Calculated values of minimum optical phonon frequency and lattice parameter c for 11 crystals of the WC type follow. Method: PBE. Program: unnamed code.

\begin{tabular}{lrr}
\hline
crystal & min. optical phonon at Γ (cm⁻¹) & c (Å) \\
\hline
HfMn & 115.1 & 4.494 \\
ZnIn & 72.4 & 4.321 \\
InHg & 32.2 & 4.925 \\
ZrHf & 84.0 & 5.127 \\
AuPt & 33.5 & 4.853 \\
MgIn & 102.3 & 4.873 \\
MoN & 473.7 & 2.850 \\
AlSn & 121.2 & 3.208 \\
HfAl & 148.8 & 4.850 \\
AlCu & 169.7 & 4.079 \\
AlRu & 226.1 & 3.901 \\
\hline
\end{tabular}

Of these crystals, MoN has the highest minimum optical phonon frequency, at 473.7 cm⁻¹, and InHg the lowest minimum optical phonon frequency, at 32.2 cm⁻¹. Minimum optical phonon frequency and lattice parameter c tend to run opposite ways: a higher minimum optical phonon frequency mostly means a smaller lattice parameter c. The tendency fails for ZrHf compared with AuPt: minimum optical phonon frequency 84.0 cm⁻¹ against 33.5 cm⁻¹, yet lattice parameter c 5.127 Å against 4.853 Å, so its lattice parameter c is larger despite its higher minimum optical phonon frequency.